# Elastic constant C12, shear modulus, Debye temperature and elastic constant C33 of crystals of space group R3m

This table covers 17 crystals of space group R3m. For each, the elastic constant C12, shear modulus, Debye temperature and elastic constant C33 were computed with PET-OMat-S+D3(BJ). UPET 0.3.1 was used.

```
crystal,C12 (GPa),shear modulus (GPa),elastic Debye temperature (K),C33 (GPa)
Cs4CdAsP,9.13,6.5,120,28.3
LiAgCl2,22.61,4.1,132,53.0
Bi3Sb5,24.91,19.4,163,50.2
HgZnTe2,30.91,16.1,162,77.1
MgHgTe2,31.24,11.3,144,56.9
MgZnCd3Te5,31.55,12.3,158,67.5
InBAsP,36.60,43.6,365,201.9
Zn2TeSe,36.76,22.6,229,97.6
ZnCdSe2,39.38,19.3,214,98.8
In2AsP,40.30,27.9,258,110.0
ZnBe3Te2S2,44.09,42.4,381,154.8
AlGa4As3P2,44.93,42.4,363,147.7
Al4GaAs4P,46.95,41.2,388,146.7
YScN2,99.61,36.5,393,210.0
ScInN2,103.68,46.2,404,219.3
Y2Sc3In2N7,107.91,109.4,604,336.3
Sc2AlIn2N5,125.33,122.6,658,400.3
```

At the top of the range in Debye temperature stands Sc2AlIn2N5, with 658 K. At the bottom stands Cs4CdAsP, with 120 K. Crystals with a higher elastic constant C33 mostly have a higher Debye temperature as well. This is a tendency, not a strict rule. Against this tendency, the Debye temperature of MgHgTe2 (144 K) is lower than that of Bi3Sb5 (163 K), although MgHgTe2 has a higher elastic constant C33 (56.9 GPa against 50.2 GPa).